## Estimated Vickers hardness and volume per atom computed for a set of crystals of space group Imm2

Below are the calculated estimated Vickers hardness and volume per atom of 7 crystals of space group Imm2. The calculations used MACE-MPA-0+D3(BJ) as implemented in MACE 0.3.16.

```
crystal     estimated Vickers hardness (GPa)  volume per atom (Å³)
AlGa2N3                                15.53                  11.1
Ge3Sn3N8                               15.02                  11.6
Al4GaP5                                 6.50                  20.2
Al3As2P                                 5.74                  21.8
AlGa2SbAs2                              4.41                  24.7
GaIn4As5                                3.32                  27.6
GaIn4SbAs4                              3.23                  28.6
```

The largest volume per atom in the table belongs to GaIn4SbAs4 (28.6 Å³), the smallest to AlGa2N3 (11.1 Å³). For every pair of crystals in the table, the one ranking higher in volume per atom ranks lower in estimated Vickers hardness. Separating the table into crystals that contain arsenic and those that do not gives mean volumes per atom of 25.7 Å³ for the 4 in the first group and 14.3 Å³ for the rest.